Surface energy and mean nearest-neighbour distance of films with (11-20) faces

Listed here are 13 films with (11-20) faces together with their surface energy and mean nearest-neighbour distance, each obtained from a MACE-MPA-0 calculation in MACE.

```
crystal          crystal structure   film  surface energy (J/m²)  mean nearest-neighbour distance (Å)
Mg2PCl(11-20)                P-6m2  4.5 Å                  0.280                                 2.48
TiMnSb2(11-20)               P-3m1  4.0 Å                  0.727                                 2.77
ZnCd2S3(11-20)                P3m1  4.1 Å                  0.243                                 2.39
AgAu2Pd(11-20)               P-6m2  8.7 Å                  1.020                                 2.80
MgZnCdO3(11-20)               P3m1  6.2 Å                  1.241                                 2.00
CoCu(11-20)                WC type  6.2 Å                  1.819                                 2.40
HfVN2(11-20)                 P-6m2  5.9 Å                  1.816                                 2.02
NiPd(11-20)                WC type  6.6 Å                  1.624                                 2.47
Re(11-20)                      hcp  8.3 Å                  3.235                                 2.54
Ni(11-20)                      hcp  3.7 Å                  2.345                                 2.37
MgGeO3(11-20)                  R-3  7.4 Å                  1.263                                 1.90
ScZnAlO4(11-20)                R3m  6.4 Å                  1.065                                 1.90
Ta2Nb2C3(11-20)                R3m  7.8 Å                  2.785                                 2.12
```

Re(11-20) shows the highest surface energy in the table (3.235 J/m²), while the lowest belongs to ZnCd2S3(11-20) (0.243 J/m²). In this table, the surface energy and the mean nearest-neighbour distance show no clear relation to each other. For the 3 crystals in the table that contain zinc, the mean surface energy comes to 0.850 J/m². The remaining crystals have a mean of 1.691 J/m².